For 13 crystals that contain strontium, the volume per atom and density are given in the following table. The values were obtained from calculations with PBE in VASP 6.6.1. The column of mean atomic mass was not produced by the calculations. It is simply worked out from the formula.

```
crystal,structure,mean atomic mass (u),volume per atom (Å³),density (g/cm³)
SrRe,WC type,136.9,21.27,10.69
Sr3Ta,P6_3/mmc,111.0,37.54,4.91
Sr2I,P-3m1,100.7,45.82,3.65
Sr3Te,Cu3Au type,97.6,41.37,3.92
Sr2Ca,antifluorite,71.8,62.79,1.90
KSr3Mg,P6/mmm,65.3,72.94,1.49
Sr2C,rutile,62.4,30.31,3.42
SrSn2O3,I4/mmm,62.2,18.28,5.65
SrZrO2,P6/mmm,52.7,22.15,3.95
SrTiC,P4/mmm,49.2,17.95,4.55
NaSrYWO6,F-43m,47.9,14.27,5.58
Sr2MgAl3,P6/mmm,46.7,30.62,2.54
SrTi2O4,Cmcm,35.3,11.62,5.05
```

In general, the volume per atom tends to be smaller where the density is higher. This is a tendency, not a strict rule. The trend does not hold everywhere. Compared with SrTi2O4, SrRe has a higher density (10.69 g/cm³ against 5.05 g/cm³), but its volume per atom is larger (21.27 Å³ against 11.62 Å³). Although SrRe has the larger volume per atom, it is the denser of the two. This is explained by the heavier atoms of SrRe: the mean atomic mass is 136.9 u, compared with 35.3 u for SrTi2O4. Of all crystals in the table, SrRe has the highest density, 10.69 g/cm³, while KSr3Mg has the lowest density, 1.49 g/cm³.